Calculated elastic constant C12, Poisson's ratio, transverse speed of sound and volume per atom for crystals that contain magnesium

Each row of the table is one of 12 crystals that contain magnesium, and the columns give the elastic constant C12, Poisson's ratio, transverse speed of sound and volume per atom. All values come from calculations with MACE-MPA-0, run in MACE.

\begin{tabular}{lrrrr}
\hline
crystal & C12 (GPa) & Poisson's ratio & transverse speed of sound (km/s) & volume per atom (Å³) \\
\hline
MgZnSe2 (P3m1) & 40 & 0.3224 & 2.24 & 25.5 \\
BaMg2P2 (P-3m1) & 36 & 0.2294 & 3.44 & 25.0 \\
Mg2ZnHgS4 (I-42m) & 51 & 0.3380 & 2.31 & 23.3 \\
Mg2ZnS3 (P3m1) & 44 & 0.3339 & 2.91 & 22.2 \\
Mg3Si2GeP6 (P31m) & 44 & 0.3644 & 2.55 & 22.1 \\
CaMg9Fe2 (P6/mmm) & 21 & 0.2614 & 2.91 & 21.5 \\
Mg2Si (antifluorite) & 25 & 0.2304 & 4.04 & 21.3 \\
SrMgTi2O6 (Fm-3m) & 109 & 0.2746 & 4.74 & 11.8 \\
Mg3Si2GeN6 (P31m) & 80 & 0.3434 & 3.62 & 11.5 \\
Mg5HgO6 (P4/mmm) & 67 & 0.2594 & 3.57 & 10.9 \\
Mg4TiSiO8 (F-43m) & 108 & 0.2634 & 5.11 & 10.3 \\
Mg6CdO7 (R-3m) & 81 & 0.2360 & 4.67 & 10.2 \\
\hline
\end{tabular}

The largest volume per atom in the table belongs to MgZnSe2, at 25.5 Å³. The smallest belongs to Mg6CdO7, at 10.2 Å³. Looking at the volume per atom and the transverse speed of sound side by side, one tends to fall as the other rises. BaMg2P2 and Mg3Si2GeP6 go against this tendency. The volume per atom of BaMg2P2 (25.0 Å³) is larger than that of Mg3Si2GeP6 (22.1 Å³), yet its transverse speed of sound (3.44 km/s) is higher than the transverse speed of sound of Mg3Si2GeP6 (2.55 km/s).